Effective hole mass and minimum direct gap computed for crystals of three elements

We used CP2K with LDA to calculate the effective hole mass and minimum direct gap of 11 crystals of three elements, and the table summarizes what came out. The geometries used here come from earlier relaxations with rVV10.

| crystal | hole mass (mₑ) | minimum direct gap (eV) |
|---|---|---|
| H3CCl (P2_1/c) | 2.9 | 5.1 |
| AlBN2 (Amm2) | 1.9 | 2.8 |
| GeSn3O4 (P4mm) | 1.8 | 1.5 |
| GePbO2 (P4/nmm) | 1.8 | 1.5 |
| SnPb5O6 (Pm) | 1.5 | 1.5 |
| Ga2Ge2O5 (P-3m1) | 1.0 | 0.7 |
| B6PN5 (R32) | 0.5 | 1.8 |
| B6AsN5 (R32) | 0.4 | 1.6 |
| B6SbN5 (R32) | 0.3 | 0.9 |
| Pb2SeS (Amm2) | 0.2 | 0.8 |
| Sn2SeS (Amm2) | 0.1 | 0.4 |

At one end of the range sits H3CCl, whose effective hole mass is 2.9 mₑ, and at the other end sits Sn2SeS, with 0.1 mₑ. There is a general tendency for the minimum direct gap to be larger where the effective hole mass is larger.

GeSn3O4 and B6PN5 go against this tendency: with an effective hole mass of 1.8 mₑ, GeSn3O4 exceeds B6PN5 (0.5 mₑ) in this respect, yet its minimum direct gap, 1.5 eV, is smaller than that of B6PN5, 1.8 eV. GePbO2 likewise breaks the pattern when set beside B6AsN5. With 1.8 mₑ, its effective hole mass is larger than the 0.4 mₑ of B6AsN5, but its minimum direct gap (1.5 eV) is smaller than that of B6AsN5 (1.6 eV). Replacing one element by its heavier group neighbours lowers the effective hole mass at each step: B6PN5 0.5 mₑ, B6AsN5 0.4 mₑ, B6SbN5 0.3 mₑ.